For 9 films with (100) faces, the band gap, electron affinity and ionisation energy were calculated with HSEsol using VASP 6.6.1. The results are given in the table below. Structural relaxation had been carried out beforehand with PBEsol, and those structures were used without change.

```json
[
  {"crystal": "TiO2(100)", "crystal structure": "I4_1/amd", "film": "3.8 Å", "band gap (eV)": 4.20, "electron affinity (eV)": 4.4, "ionisation energy (eV)": 8.6},
  {"crystal": "SiO2(100)", "crystal structure": "rutile", "film": "4.2 Å", "band gap (eV)": 6.53, "electron affinity (eV)": 3.7, "ionisation energy (eV)": 10.3},
  {"crystal": "MgFeF4(100)", "crystal structure": "Cmmm", "film": "10.0 Å", "band gap (eV)": 2.25, "electron affinity (eV)": 3.8, "ionisation energy (eV)": 6.0},
  {"crystal": "SiGe(100)", "crystal structure": "Pmma", "film": "9.8 Å, H-capped", "band gap (eV)": 1.65, "electron affinity (eV)": 3.3, "ionisation energy (eV)": 4.9},
  {"crystal": "GaIn2As3(100)", "crystal structure": "Imm2", "film": "8.4 Å", "band gap (eV)": 1.62, "electron affinity (eV)": 3.7, "ionisation energy (eV)": 5.4},
  {"crystal": "Al2AsP(100)", "crystal structure": "Pmn2_1", "film": "7.9 Å", "band gap (eV)": 1.87, "electron affinity (eV)": 4.2, "ionisation energy (eV)": 6.1},
  {"crystal": "SiGeSn(100)", "crystal structure": "C2/m", "film": "6.2 Å, H-capped", "band gap (eV)": 1.70, "electron affinity (eV)": 3.4, "ionisation energy (eV)": 5.1},
  {"crystal": "Si3GeSn2(100)", "crystal structure": "I-4m2", "film": "8.3 Å, H-capped", "band gap (eV)": 1.49, "electron affinity (eV)": 3.4, "ionisation energy (eV)": 4.9},
  {"crystal": "HfTiO4(100)", "crystal structure": "C2", "film": "7.3 Å", "band gap (eV)": 4.69, "electron affinity (eV)": 4.1, "ionisation energy (eV)": 8.8}
]
```

The ionisation energy tended to be higher where the electron affinity was larger, with some exceptions. Compared with SiO2(100), Al2AsP(100) had a larger electron affinity (4.2 eV against 3.7 eV) but a lower ionisation energy (6.1 eV against 10.3 eV), contrary to the trend. Among these crystals, the electron affinity reached its maximum of 4.4 eV for TiO2(100) and its minimum of 3.3 eV for SiGe(100). The mean electron affinity was 3.4 eV among the 3 crystals that contain germanium and 4.0 eV among those that did not.